Volume per atom and formation energy of crystals of space group P3m1

The table below lists the volume per atom and formation energy of 10 crystals of space group P3m1, as calculated with PET-OMat-S+D3(BJ) in UPET 0.3.1. The mean atomic mass is obtained from the formula, not from the computational results.

| crystal | volume per atom (Å³) | mean atomic mass (u) | formation energy (eV/atom) |
|---|---|---|---|
| Mg3CdS4 | 23.0 | 39.20 | -1.2977 |
| ScAl2InN4 | 12.6 | 33.72 | -1.1345 |
| KNa2Nb3S9 | 23.0 | 43.49 | -0.9503 |
| Mg3Zn3Te5S | 28.7 | 78.26 | -0.6811 |
| CuInS2 | 20.9 | 60.62 | -0.4798 |
| Ga2In2TeSe3 | 28.2 | 91.70 | -0.4150 |
| Ga2TeSe | 27.1 | 86.50 | -0.4082 |
| AlGaIn2Te4 | 32.4 | 104.59 | -0.2865 |
| Cd2AsI | 33.2 | 106.66 | -0.2677 |
| AlGa2Sb3 | 28.9 | 88.62 | -0.0773 |

The formation energy ranges from -1.2977 eV/atom for Mg3CdS4 to -0.0773 eV/atom for AlGa2Sb3. A higher mean atomic mass is usually accompanied by a higher formation energy in this table. Not every crystal fits. AlGaIn2Te4 has a higher mean atomic mass than AlGa2Sb3 (104.59 u against 88.62 u), but a lower formation energy (-0.2865 eV/atom against -0.0773 eV/atom). For the 4 crystals that contain gallium, the formation energy averages -0.2968 eV/atom. The other crystals have a mean value of -0.8019 eV/atom.